This table holds calculated values of band gap and maximum atomic spin moment for 9 crystals of space group R3. The calculations used HSE06 and were run in VASP 6.6.1. The crystal structures had been relaxed with PBE before these calculations. The mean atomic mass column is computed from the chemical formula alone.

<table>
<tr><th>crystal</th><th>band gap (eV)</th><th>mean atomic mass (u)</th><th>max. spin moment of an atom (μB)</th></tr>
<tr><td>ScMn2BiO6</td><td>0.656</td><td>46</td><td>4.33</td></tr>
<tr><td>HfMn2SnO6</td><td>3.321</td><td>50</td><td>4.56</td></tr>
<tr><td>HfTiMn2O6</td><td>3.576</td><td>43</td><td>4.57</td></tr>
<tr><td>Cr2BiSbO6</td><td>1.830</td><td>53</td><td>2.91</td></tr>
<tr><td>La2RuBiO6</td><td>0.000</td><td>68</td><td>0.83</td></tr>
<tr><td>KNiP3O9</td><td>6.118</td><td>24</td><td>1.78</td></tr>
<tr><td>CrAl3O6</td><td>5.362</td><td>23</td><td>2.87</td></tr>
<tr><td>Mn2BiSbO6</td><td>0.000</td><td>54</td><td>4.05</td></tr>
<tr><td>Cr2InBiO6</td><td>2.857</td><td>52</td><td>2.91</td></tr>
</table>

As the mean atomic mass grows, the band gap tends to fall, though not in every case. An exception appears between Cr2InBiO6 (mean atomic mass 52 u, band gap 2.857 eV) and ScMn2BiO6 (mean atomic mass 46 u, band gap 0.656 eV). The mean atomic mass is higher for Cr2InBiO6, but its band gap is larger.

A calculation of this kind does not establish that a crystal can be made. Several of the crystals listed exist only on paper.